Below are 9 crystals of space group Pm-3m. For each one the table gives the heat capacity at 300 K and Poisson's ratio, as calculated with PBEsol in VASP.

| crystal | isobaric heat capacity at 300 K (J/(K·mol of atoms)) | Poisson's ratio |
|---|---|---|
| Zr3TiC4 | 18.83 | 0.212 |
| YTi3N4 | 20.33 | 0.221 |
| Sc3PbB | 22.00 | 0.175 |
| Y3ScS4 | 23.55 | 0.297 |
| Y4SeS3 | 23.91 | 0.309 |
| Y4Bi3As | 24.68 | 0.253 |
| Sn3PbSe4 | 25.81 | 0.274 |
| K4IBr3 | 26.14 | 0.278 |
| Ag4Br3Cl | 26.28 | 0.413 |

Of all entries, Ag4Br3Cl has the highest Poisson's ratio at 0.413, and Sc3PbB has the lowest Poisson's ratio at 0.175. Crystals with a higher Poisson's ratio tend to have a higher heat capacity at 300 K as well, though there are exceptions. Exceptions exist. For Y3ScS4, the Poisson's ratio is 0.297 and the heat capacity at 300 K 23.55 J/(K·mol of atoms), for Y4Bi3As they are 0.253 and 24.68 J/(K·mol of atoms), so the Poisson's ratio of Y3ScS4 is higher while its heat capacity at 300 K is lower.